I calculated the net spin moment per atom and formation energy of 11 crystals that contain iridium with PBE, using VASP, and the values are collected in the table below. I added the mean atomic mass for comparison, but it comes straight from the formula rather than from the calculations.

| crystal | structure | net moment per atom (μB) | formation energy (eV/atom) | mean atomic mass (u) |
|---|---|---|---|---|
| Fe2Ir3B | P4_332 | 1.15 | 0.00 | 116.53 |
| Cr4Ir7Si6 | Im-3m | 0.73 | -0.41 | 101.30 |
| FePtIr6 | P4/mmm | 0.30 | 0.02 | 175.53 |
| NiCu3Pt2Ir3 | P31m | 0.19 | 0.04 | 135.13 |
| SrCaIr2O6 | Amm2 | 0.02 | -1.66 | 60.81 |
| Zr6Al16Ni6Ir | Fm-3m | 0.00 | -0.68 | 52.53 |
| In2NiIr5C2 | P4/mbm | 0.00 | 0.45 | 127.35 |
| Ta3Fe2IrC | Fd-3m | 0.00 | -0.43 | 122.68 |
| Mn2AlIr5B2 | P4/mbm | 0.00 | -0.40 | 111.96 |
| CoIr2Sn7 | I4/mmm | 0.00 | -0.17 | 127.43 |
| Mg2FeIr5B2 | P4/mbm | 0.00 | -0.42 | 108.72 |

I get the highest formation energy for In2NiIr5C2 (0.45 eV/atom) and the lowest formation energy for SrCaIr2O6 (-1.66 eV/atom). There is a loose tendency for crystals with a higher formation energy to have a higher mean atomic mass too. One case that goes against this is Cr4Ir7Si6 and Ta3Fe2IrC: Cr4Ir7Si6 has the higher formation energy of the two (-0.41 eV/atom against -0.43 eV/atom), yet its mean atomic mass of 101.30 u is lower than the 122.68 u of Ta3Fe2IrC.